For 7 crystals that contain indium, we calculated the effective hole mass and band gap with PBE in Quantum ESPRESSO, and the results are collected below. The geometries used here come from an earlier relaxation with PBEsol.

| crystal | hole mass (mₑ) | band gap (eV) |
|---|---|---|
| AlGa2InO6 (P-3m1) | 1.687 | 2.3 |
| Sc3InO6 (R3) | 2.166 | 4.1 |
| ScAl2InO6 (R3) | 2.014 | 3.5 |
| Al2InSb3 (P3m1) | 0.118 | 0.7 |
| Y3Sc2InN6 (P2/m) | 0.479 | 0.6 |
| InAlSb2 (P-4m2) | 0.085 | 0.5 |
| In2Te5 (I4/m) | 0.300 | 0.8 |

Of all the entries, Sc3InO6 comes out with the largest band gap (4.1 eV) and InAlSb2 with the smallest band gap (0.5 eV). On the whole, crystals with a larger band gap also have a larger effective hole mass, though the trend is not strict. This does not hold for Al2InSb3 and Y3Sc2InN6. The band gap of Al2InSb3 is larger (0.7 eV against 0.6 eV), but its effective hole mass of 0.118 mₑ is smaller than the 0.479 mₑ of Y3Sc2InN6. Of the crystals in the table, 3 contain oxygen. Their mean band gap is 3.3 eV, while that of the others is 0.7 eV.